# Crystals that contain sulfur: calculated entropy at 298 K, mean nearest-neighbour distance and linear thermal expansion coefficient at 300 K

For 9 crystals that contain sulfur, the table reports entropy at 298 K, mean nearest-neighbour distance and linear thermal expansion coefficient at 300 K as obtained from calculations with PBEsol. These calculations were carried out in VASP 6.6.1.

\begin{tabular}{lrrrr}
\hline
crystal & structure & entropy at 298 K (J/(K·mol of atoms)) & mean nearest-neighbour distance (Å) & linear thermal expansion at 300 K (×10⁻⁶/K) \\
\hline
Ca2TeS & P4/mmm & 36.9 & 3.003 & 21.13 \\
Y2Tl2Te3S & Cm & 47.3 & 2.986 & 17.92 \\
La2SeS & P4/mmm & 36.5 & 2.958 & 10.44 \\
RbBiS2 & R-3m & 40.7 & 2.951 & 18.53 \\
GeSnSeS & R3m & 41.7 & 2.729 & 13.80 \\
Na3ScIn2S6 & C2/m & 31.4 & 2.669 & 17.52 \\
CaMg3S4 & Pm-3m & 27.3 & 2.659 & 16.47 \\
Li8SeS3 & Pm-3m & 21.0 & 2.471 & 22.38 \\
BeHgS2 & R3m & 29.9 & 2.193 & 6.48 \\
\hline
\end{tabular}

The data show a tendency for the mean nearest-neighbour distance and the entropy at 298 K to move together. A crystal with a larger mean nearest-neighbour distance mostly has a higher entropy at 298 K. One exception concerns Ca2TeS and GeSnSeS. Of the two, Ca2TeS has the larger mean nearest-neighbour distance, at 3.003 Å compared with 2.729 Å. Its entropy at 298 K of 36.9 J/(K·mol of atoms) is nevertheless lower than the 41.7 J/(K·mol of atoms) found for GeSnSeS. With 2.986 Å and 2.958 Å, the mean nearest-neighbour distances of Y2Tl2Te3S and La2SeS are close. Their entropies at 298 K of 47.3 J/(K·mol of atoms) and 36.5 J/(K·mol of atoms) are not.